### Computed bulk modulus, transverse speed of sound, shear modulus and elastic constant C13 of selected crystals of three elements

This entry collects calculated values of the bulk modulus, transverse speed of sound, shear modulus and elastic constant C13 for 7 crystals of three elements. All calculations were carried out in UPET at the PET-MAD-S 1.6 level.

```
crystal   structure  bulk modulus (GPa)  transverse speed of sound (km/s)  shear modulus (GPa)  C13 (GPa)
ScAlP2        P-4m2                75.5                             2.677                17.07       62.3
MgCu2Se2      P-4m2                64.9                             2.235                26.25       51.0
GaIn2P3       I-4m2                68.8                             2.857                37.25       52.6
Al5GaAs6       P31m                68.3                             3.171                39.58       30.2
Ga5As4P       I-4m2                65.3                             2.881                42.01       46.0
NbWC         P4/nmm               275.8                             3.293               132.61      183.8
TaMoC2          P-6               284.8                             3.541               136.17      132.5
```

A tendency can be seen for the bulk modulus to be higher in those crystals whose elastic constant C13 is higher. The tendency does not hold for MgCu2Se2 and Al5GaAs6. With an elastic constant C13 of 51.0 GPa, MgCu2Se2 exceeds Al5GaAs6 (30.2 GPa) in this respect, but its bulk modulus of 64.9 GPa is lower than that of Al5GaAs6, which is 68.3 GPa. With 284.8 GPa, TaMoC2 shows the highest bulk modulus of the set, while MgCu2Se2, with 64.9 GPa, shows the lowest. Averaged over the 3 crystals that contain gallium, the bulk modulus is 67.5 GPa. For the others it is 175.2 GPa.